## Results for crystals that contain oxygen: elastic constant C44, volume per atom and density

This table gives the elastic constant C44, volume per atom and density of 9 crystals that contain oxygen. All values were calculated with r2SCAN+D3(BJ)-ATM using the unnamed plane-wave code.

```
crystal,structure,C44 (GPa),volume per atom (Å³),density (g/cm³)
SiGeO4,P-42_1m,200.97,8.48,5.4
TiSiO4,P-42_1m,170.00,9.00,4.3
VO2,rutile,133.11,9.67,4.7
Mg2SnO4,spinel,106.35,11.17,4.9
ScInO3,R3c,77.82,12.15,5.7
Ba2NbAlO6,P4/mmm,130.91,12.79,6.4
Ba2ZrHfO6,P4/mmm,95.58,14.64,7.3
SnSiO4,F-43m,38.47,22.15,2.6
KBa4Bi3O,I4/mcm,19.59,37.68,6.0
```

I obtain the highest elastic constant C44 for SiGeO4, with 200.97 GPa, and the lowest for KBa4Bi3O, with 19.59 GPa. The volume per atom and the elastic constant C44 mostly move in opposite directions in this table: a larger volume per atom usually goes with a lower elastic constant C44. This does not hold for Ba2NbAlO6 and Mg2SnO4. Although the volume per atom of Ba2NbAlO6 is larger (12.79 Å³ compared with 11.17 Å³), its elastic constant C44 of 130.91 GPa is higher than the 106.35 GPa of Mg2SnO4.